## Crystals of space group Cm: volume per atom and density

For 15 crystals of space group Cm, the table gives the volume per atom and density as calculated with MACE-MPA-0 in MACE. The mean atomic mass follows from the formula alone and is not a result of the calculations.

| crystal | volume per atom (Å³) | mean atomic mass (u) | density (g/cm³) |
|---|---|---|---|
| In12BiSb4AsP6 | 30.87 | 97 | 5.2 |
| HfGeSn2P4 | 26.93 | 77 | 4.7 |
| GaCuHg2Se3S | 25.69 | 100 | 6.5 |
| La2Al6AuPt | 20.71 | 83 | 6.7 |
| InAg2 | 19.72 | 110 | 9.3 |
| GaB5Sb3As3 | 17.51 | 59 | 5.6 |
| Ti5Nb | 17.43 | 55 | 5.3 |
| ZnAl | 15.99 | 46 | 4.8 |
| CaZnCd2O4 | 15.94 | 49 | 5.1 |
| RuWMoO8 | 13.97 | 46 | 5.5 |
| Y2Sc2InN5 | 13.13 | 45 | 5.7 |
| Al3InN4 | 11.88 | 31 | 4.4 |
| YScAl2N4 | 11.36 | 30 | 4.5 |
| Nb2VN3 | 10.18 | 46 | 7.6 |
| Si4GeSn2PbO16 | 10.13 | 37 | 6.0 |

Crystals with a larger volume per atom tend to have a higher mean atomic mass as well, although the trend is not strict. Compared with InAg2, HfGeSn2P4 has a larger volume per atom (26.93 Å³ against 19.72 Å³) but a lower mean atomic mass (77 u against 110 u), contrary to the trend.